This section collects the volume per atom, Poisson's ratio and elastic constant C11 of 12 crystals of space group R3m. Every value was obtained from PET-OMat-S calculations carried out in UPET.

```
crystal     volume per atom (Å³)  Poisson's ratio  C11 (GPa)
BaHfBiSb                   33.53             0.28      73.81
GaIn2AuSb4                 33.13             0.37      61.10
Hg5Te2S3                   30.87             0.35      57.56
SrZnGaPt                   23.21             0.34     118.99
ZnGeAsP                    22.29             0.33      91.15
HfTaSiC                    14.83             0.39     259.31
TiAl2Co                    14.67             0.42     115.50
GaMo2C                     13.37             0.28     278.97
Y3Sc3InN7                  13.09             0.23     328.68
Al2NiCu4                   12.59             0.34     186.29
HfVWC2                     12.12             0.26     418.51
Hf2Ti3C2N3                 10.78             0.23     476.15
```

On the whole, the elastic constant C11 runs against the volume per atom, with crystals of larger volume per atom mostly showing a lower elastic constant C11. The trend does not hold for every pair. For BaHfBiSb the volume per atom is 33.53 Å³, larger than the 30.87 Å³ of Hg5Te2S3, but the elastic constant C11 of BaHfBiSb is 73.81 GPa, which is higher than the 57.56 GPa found for Hg5Te2S3.

For the 4 crystals that contain carbon, the elastic constant C11 averages 358.24 GPa. The remaining entries average 129.13 GPa. At 476.15 GPa, the elastic constant C11 of Hf2Ti3C2N3 is highest among these crystals, and at 57.56 GPa, that of Hg5Te2S3 is lowest.